How films that contain nickel compare in mean nearest-neighbour distance and maximum atomic spin moment

Here are 9 films that contain nickel with their mean nearest-neighbour distance and maximum atomic spin moment. Every value comes from a PBE calculation run in SIESTA 5.4.2.

| crystal | crystal structure | film | mean nearest-neighbour distance (Å) | max. spin moment of an atom (μB) |
|---|---|---|---|---|
| MnNi3(111) | Cu3Au type | 6.2 Å | 2.48 | 3.705 |
| BeFeNi2(110) | P4/mmm | 5.4 Å | 2.28 | 3.163 |
| FeNi(001) | – | 9 Å, Fe at the surface | 2.42 | 3.079 |
| Fe2CoNi(110) | P4/mmm | 4.1 Å | 2.37 | 3.013 |
| CoNi3PtRu(100) | – | 13 Å, Ru at the surface | 2.51 | 1.958 |
| Co2Ni2Cu(001) | – | 12 Å, Co at the surface | 2.43 | 1.909 |
| AlCoNi(11-20) | P3m1 | 3.9 Å | 2.40 | 1.675 |
| AlCo2Ni(100) | I4/mmm | 7.1 Å | 2.44 | 1.497 |
| Ni2Cu3(001) | C2/m | 4.0 Å | 2.44 | 0.464 |

Of all the crystals here, MnNi3(111) has the largest maximum atomic spin moment (3.705 μB) and Ni2Cu3(001) the smallest (0.464 μB). Sorting the crystals by mean nearest-neighbour distance does not bring any clear order to their maximum atomic spin moments. Averaged over the 3 crystals that contain iron, the maximum atomic spin moment is 3.085 μB. Averaged over all the others, it is 1.868 μB.